Crystals that contain indium: elastic constant C13 and Young's modulus

The table below lists the elastic constant C13 and Young's modulus of 20 crystals that contain indium, all calculated at the r2SCAN level with VASP.

| crystal | C13 (GPa) | Young's modulus (GPa) |
|---|---|---|
| AlIn2AsP2 (I-4m2) | 55 | 94.0 |
| InAgSe2 (I-42d) | 46 | 37.5 |
| InBAsP (R3m) | 45 | 125.4 |
| In3SbAs2 (P3m1) | 29 | 66.2 |
| In2BAsP2 (P3m1) | 46 | 55.4 |
| Ga2InAs3 (I-4m2) | 49 | 95.8 |
| AlInBi2 (P-4m2) | 31 | 50.7 |
| Al2GaInN4 (P-4m2) | 149 | 253.6 |
| GaInBi2 (P-4m2) | 30 | 48.7 |
| InCuO2 (R-3m) | 110 | 103.8 |
| Ga2In5Sb7 (R3m) | 26 | 59.7 |
| AlIn3As3N (P3m1) | 43 | 81.8 |
| GaIn2Sb2P (I-4m2) | 41 | 75.1 |
| In4GeSb2Te (I-42m) | 33 | 55.3 |
| In3SbAs2 (I-4m2) | 40 | 65.5 |
| Ga2In5As7 (R3m) | 33 | 78.5 |
| ScInTe2 (R-3m) | 21 | 55.9 |
| InTlSe2 (I4/mcm) | 15 | 36.2 |
| InO (I4/mmm) | 59 | 73.4 |
| In3AsP2 (I-4m2) | 51 | 83.8 |

- At 253.6 GPa, the Young's modulus of Al2GaInN4 is the highest in the table, whereas that of InTlSe2, at 36.2 GPa, is the lowest.
- The elastic constant C13 and the Young's modulus broadly rise together: where the one is higher, the other is usually higher as well.
- Compare InAgSe2 with In3SbAs2 (P3m1). With 46 GPa against 29 GPa, InAgSe2 has a higher elastic constant C13, yet its Young's modulus of 37.5 GPa is lower than the 66.2 GPa of In3SbAs2 (P3m1).
- For the other crystals the mean Young's modulus is 69.8 GPa, while for the 4 that contain aluminium it is 120.0 GPa.